# Maximum atomic spin moment and gap between filled and empty levels, calculated for point defects in crystals that contain chromium

The table lists the maximum atomic spin moment and gap between filled and empty levels of 7 point defects in crystals that contain chromium, calculated with PBE in SIESTA 5.4.2. Structures come from an earlier relaxation with PBEsol.

```
crystal,crystal structure,defect,max. spin moment of an atom (μB),gap between filled and empty levels (eV)
MnCr2S4,spinel,"Cr-on-Mn antisite, cell of 28 atoms",4.174,0.0
CrFeO3,R32,"Fe vacancy, cell of 39 atoms",3.732,0.0
CrGeTe3,–,"25% Al, sheet",3.297,0.6
NaCrO2,R-3m,"F-doped, cell of 28 atoms",3.040,0.4
CrBO3,R-3c,"O interstitial, cell of 41 atoms",2.829,1.4
CrAsBr,R3m,"C interstitial, cell of 25 atoms",2.728,0.1
K3NaCr2O8,P-3m1,4.17% Br,0.830,0.0
```

In this table the maximum atomic spin moment and the gap between filled and empty levels show no clear relation.